I ran PBEsol calculations in VASP for 14 films with (101) faces. The table gives their surface energy, work function and mean nearest-neighbour distance.

```
crystal       crystal structure    film  surface energy (J/m²)  work function (eV)  mean nearest-neighbour distance (Å)
InTe(101)                I4/mcm  10.8 Å                    0.4                 4.3                               2.8842
CuBi2(101)               I4/mcm   4.4 Å                    0.4                 3.8                               2.6050
Sn(101)                I4_1/amd  22.7 Å                    0.6                 4.1                               2.9539
ZnIn2(101)               I4/mcm  10.5 Å                    0.6                 4.0                               2.7988
PdPb2(101)               I4/mcm   4.4 Å                    0.6                 4.1                               2.7851
NiRuSi4(101)             P4/mmm   9.5 Å                    1.4                 5.0                               2.3289
AlPt3(101)               I4/mcm   6.7 Å                    2.0                 5.2                               2.6365
Zr2Fe(101)               I4/mcm   6.3 Å                    2.0                 3.9                               2.4893
NiRu(101)                P4/mmm  10.5 Å                    2.4                 5.2                               2.4979
WSi2(101)                I4/mmm   8.9 Å                    2.4                 5.1                               2.5483
ZnIr2B2(101)             I4/mmm  11.5 Å                    2.6                 4.7                               2.1914
Ta2Co(101)               I4/mcm   5.7 Å                    3.1                 4.3                               2.4920
Ta2Be(101)               I4/mcm   5.6 Å                    3.1                 4.2                               2.4350
Fe2B(101)                I4/mcm   8.0 Å                    3.1                 4.4                               2.0626
```

Mean nearest-neighbour distance and surface energy mostly move in opposite directions. Where the mean nearest-neighbour distance is larger, the surface energy is usually lower. Against this, NiRu(101) has a larger mean nearest-neighbour distance than NiRuSi4(101) (2.4979 Å against 2.3289 Å). Its surface energy, 2.4 J/m², is higher than that of NiRuSi4(101), 1.4 J/m². Sn(101) comes out with the largest mean nearest-neighbour distance, 2.9539 Å. At the other end is Fe2B(101), with 2.0626 Å. Zr2Fe(101) has a mean nearest-neighbour distance of 2.4893 Å and Ta2Co(101) one of 2.4920 Å, nearly the same. The surface energy is 2.0 J/m² for Zr2Fe(101) but 3.1 J/m² for Ta2Co(101).